Calculations with PBEsol in VASP supplied the density of states near the Fermi level and mean nearest-neighbour distance shown here for 14 crystals of four elements.

| crystal | structure | DOS within 0.2 eV of the Fermi level (states/eV per atom) | mean nearest-neighbour distance (Å) |
|---|---|---|---|
| HgGeTeS | P4/mmm | 0.3 | 2.83 |
| CsZn4Bi2As | P4/mmm | 0.3 | 2.83 |
| GaAgTeSe | Pm | 0.4 | 2.65 |
| Sr2NiCuAs2 | P-6m2 | 0.5 | 2.65 |
| MnCoNiPt | Pmmm | 1.1 | 2.54 |
| YTaCu2Si4 | P4mm | 0.3 | 2.51 |
| MnCoNi5Pt | Pmmm | 1.3 | 2.48 |
| Co2Pd2RuSi5 | P4mm | 0.5 | 2.47 |
| Pd2Pt4Si2Ge | Immm | 0.3 | 2.46 |
| ErMnCoSi2 | I-4m2 | 2.4 | 2.43 |
| TaWMoN3 | Amm2 | 0.4 | 2.17 |
| Co2AuBiO4 | C2/m | 0.3 | 2.01 |
| LiAg3Pd2H4 | Amm2 | 0.2 | 1.85 |
| InCu2BO4 | I-4 | 0.5 | 1.71 |

In this set, knowing the mean nearest-neighbour distance of a crystal says little about its density of states near the Fermi level. For Pd2Pt4Si2Ge and ErMnCoSi2, the mean nearest-neighbour distance hardly differs (2.46 Å against 2.43 Å), while the density of states near the Fermi level does (0.3 states/eV per atom against 2.4 states/eV per atom).

Calculations like these say nothing about whether all the crystals can be made. Some of them exist only on paper.